# Data set of crystals of space group P-62m: basal-plane Drude plasma energy and bulk modulus

Here you will find 8 crystals of space group P-62m, each with its basal-plane Drude plasma energy and bulk modulus. None of these values are measured. They come from PBEsol calculations run in the unnamed plane-wave code.

```
crystal,basal-plane Drude plasma energy (eV),bulk modulus (GPa)
AlAu5,6.83,166.3
Pd5Mo,3.12,230.0
NiRu2,4.34,307.2
Ta2MoN3,3.74,333.4
Ta2RuN3,3.35,335.1
Ta2WN3,3.91,338.0
TaMo2N3,5.38,370.4
TaW2N3,6.30,390.9
```

In this table the bulk modulus and the basal-plane Drude plasma energy show no clear relation. The highest basal-plane Drude plasma energy here is that of AlAu5, 6.83 eV, and the lowest is that of Pd5Mo, 3.12 eV.